**Calculated minimum direct gap and effective hole mass of crystals that contain chlorine**

The table below covers 7 crystals that contain chlorine. For each one it gives the minimum direct gap and effective hole mass as I computed them with rev-vdW-DF2 in CP2K. For the structures I used r2SCAN relaxations done in advance, with a different method from the one used here.

<table>
<tr><th>crystal</th><th>minimum direct gap (eV)</th><th>hole mass (mₑ)</th></tr>
<tr><td>Ga4Cl7 (R-3m)</td><td>3.0</td><td>2.559</td></tr>
<tr><td>CsLuBr2Cl2 (R3m)</td><td>4.3</td><td>2.135</td></tr>
<tr><td>Na2Hf3Cl8 (R3m)</td><td>0.5</td><td>2.127</td></tr>
<tr><td>CsLiSn4Cl10 (I422)</td><td>3.0</td><td>1.573</td></tr>
<tr><td>KLiSn4Cl10 (I422)</td><td>3.0</td><td>1.258</td></tr>
<tr><td>NaLiSn4Cl10 (I422)</td><td>2.9</td><td>1.151</td></tr>
<tr><td>Li5Cl2F3 (R-3m)</td><td>4.6</td><td>0.863</td></tr>
</table>

Ga4Cl7 has the largest effective hole mass in the table at 2.559 mₑ, and Li5Cl2F3 has the smallest effective hole mass at 0.863 mₑ. For these entries the effective hole mass and the minimum direct gap look unrelated, at least without a clear trend one way or the other.